Silver-doped crystals: distance to the site's neighbours and maximum gap near the Fermi level

The table lists the distance to the site's neighbours and maximum gap near the Fermi level of 12 silver-doped crystals, which we calculate with PBEsol in Quantum ESPRESSO 7.5.

| crystal | crystal structure | defect | mean distance to neighbours (Å) | max. gap near the Fermi level (eV) |
|---|---|---|---|---|
| RbNaH2O2 | Pm | Ag-doped, cell of 36 atoms | 2.16 | 2.540 |
| ZnTe | zinc blende | Ag-doped, cell of 32 atoms | 2.70 | 1.148 |
| HfZnCu2S4 | I-4 | Ag-doped, cell of 32 atoms | 2.47 | 1.300 |
| TiMnO3 | R3c | Ag-doped, cell of 40 atoms | 2.38 | 0.647 |
| MgCr2O4 | I4_1/amd | Ag-doped, cell of 28 atoms | 2.13 | 1.290 |
| ZnCl2 | I-42d | Ag-doped, cell of 30 atoms | 2.41 | 2.932 |
| SrCaF4 | R-3m | Ag-doped, −1.5% biaxial strain in the (0001) plane, cell of 24 atoms | 2.38 | 4.697 |
| CdAs2 | I4_122 | Ag-doped, cell of 24 atoms | 2.61 | 0.269 |
| Si3GeO8 | Immm | Ag-doped, cell of 36 atoms | 1.99 | 2.123 |
| MgZn2O3 | P-3m1 | Ag-doped, +3% biaxial strain in the (0001) plane, cell of 24 atoms | 2.28 | 0.342 |
| MnCuO2 | P-1 | Ag-doped, cell of 32 atoms | 2.03 | 0.407 |
| Mg3ZnO4 | Pm-3m | Ag-doped, cell of 32 atoms | 2.25 | 1.413 |

The distance to the site's neighbours ranges from 1.99 Å for Ag-doped Si3GeO8 to 2.70 Å for Ag-doped ZnTe. The distance to the site's neighbours and the maximum gap near the Fermi level show no clear relation in this table.